Below are density of states near the Fermi level and distance to the site's neighbours for 15 point defects in crystals that contain silicon. All numbers come from PBEsol calculations run in Quantum ESPRESSO.

```
crystal    crystal structure                                             defect  DOS within 0.4 eV of the Fermi level (states/eV per atom)  mean distance to neighbours (Å)
Ni3Si                   R-3m  16.7% Au, +1.2% biaxial strain in the (111) plane                                                        0.5                           2.5322
HfTiSiGe                Pmmm                                             25% Ga                                                        0.6                           2.8257
Si5C                    C2/m                                              10% B                                                        0.1                           1.7183
Ni6SiGe               P4/mmm                                           8.33% Al                                                        0.6                           2.4647
PdRuSi4                 R-3m                                           6.25% As                                                        0.3                           2.7150
Si3Sn2                   R3m                                            16.7% P                                                        0.3                           2.4950
CaSi                    Cmcm                         Sc-doped, cell of 32 atoms                                                        0.5                           3.3708
CoNi3Si8               Pm-3m                                           12.5% As                                                        0.3                           2.3997
Ti2Pd3Si2                R3m                                             25% Ge                                                        0.5                           2.8248
NiSi2               fluorite                         Fe-doped, cell of 24 atoms                                                        0.2                           2.2792
Si5Ge2C3               I-4m2                                             20% In                                                        0.2                           2.1902
Co3NiSi8               Pm-3m                         Cu-doped, cell of 24 atoms                                                        0.2                           2.3784
PdPt3Si4                  Pm    16.7% Ni, +1% biaxial strain in the (010) plane                                                        0.3                           2.5996
WSiGe                   Pmmn                                             25% Zr                                                        0.3                           2.7452
Ti5Si3              P6_3/mcm                                           16.7% Ge                                                        0.7                           2.7162
```

Sorting by density of states near the Fermi level puts the crystals roughly, but not strictly, in order of rising distance to the site's neighbours. Ni6SiGe with 8.33% Al and WSiGe with 25% Zr go against this: Ni6SiGe with 8.33% Al has the higher density of states near the Fermi level (0.6 states/eV per atom against 0.3 states/eV per atom), yet its distance to the site's neighbours is smaller, 2.4647 Å against 2.7452 Å.